## Band gap, ionisation energy and electron affinity of films with (100) faces

Listed below are 7 films with (100) faces with their band gap, ionisation energy and electron affinity, as calculated with PBE in SIESTA. Structural relaxation had been carried out earlier with a different method, r2SCAN.

| crystal | crystal structure | film | band gap (eV) | ionisation energy (eV) | electron affinity (eV) |
|---|---|---|---|---|---|
| ScIn2N3(100) | Cmc2_1 | 5.3 Å | 0.840 | 4.974 | 4.1 |
| ZrGeO4(100) | Cmmm | 13.1 Å | 1.004 | 7.552 | 6.5 |
| Cs2S3(100) | Cmc2_1 | 11.4 Å | 1.542 | 3.842 | 2.3 |
| HfTiO4(100) | Pmma | 5.8 Å | 2.287 | 6.304 | 4.0 |
| LaTaSiGeO8(100) | I-4m2 | 6.9 Å | 2.905 | 6.962 | 4.1 |
| BaZrO3(100) | I4/mcm | 11.9 Å | 3.497 | 5.621 | 2.1 |
| KHF2(100) | I4/mcm | 8.2 Å | 7.181 | 7.926 | 0.7 |

A larger electron affinity mostly went together with a smaller band gap. An exception was LaTaSiGeO8(100): its electron affinity of 4.1 eV was larger than the 2.3 eV of Cs2S3(100), yet its band gap, 2.905 eV, was larger than that of Cs2S3(100), 1.542 eV. The band gap ranged from 0.840 eV for ScIn2N3(100) to 7.181 eV for KHF2(100).